**A comparison of crystals of two elements by shear modulus, bulk modulus, maximum zone-centre phonon frequency without LO shift and density**

I used SevenNet 0.13.0 with SevenNet-0 to calculate the shear modulus, bulk modulus, maximum zone-centre phonon frequency without LO shift and density for 12 crystals of two elements. The table gives the values I obtained.

```
crystal,structure,shear modulus (GPa),bulk modulus (GPa),"max. phonon at Γ, no LO shift (cm⁻¹)",density (g/cm³)
ScP,rock salt,47.4,92,253.9,3.346
Mg3In,Cu3Au type,7.0,38,206.0,3.412
Si3Sn,R3m,25.9,62,398.5,3.593
CoB4,Pnnm,74.2,209,915.8,4.610
Pd2Si,antifluorite,43.5,164,269.6,8.446
GdCd2,cubic Laves,14.1,44,151.9,8.526
NbMo,CsCl type,35.4,225,133.6,9.212
Co5Pd,R32,48.0,178,242.0,9.420
Co2Rh,P-3m1,68.8,254,310.8,10.098
HfO2,fluorite,105.7,239,584.9,10.697
WMo6,R-3,11.4,262,165.3,11.288
Hf2V,P-6m2,20.5,106,129.8,11.557
```

In general I found that a higher shear modulus goes together with a higher maximum zone-centre phonon frequency without LO shift, but not in every case. I noticed at least one case that does not fit. With 48.0 GPa, the shear modulus of Co5Pd is higher than the 25.9 GPa of Si3Sn, but the maximum zone-centre phonon frequency without LO shift of Co5Pd is lower, at 242.0 cm⁻¹ against 398.5 cm⁻¹. The 3 crystals that contain cobalt have a mean maximum zone-centre phonon frequency without LO shift of 489.5 cm⁻¹, while the others have a mean of 254.8 cm⁻¹.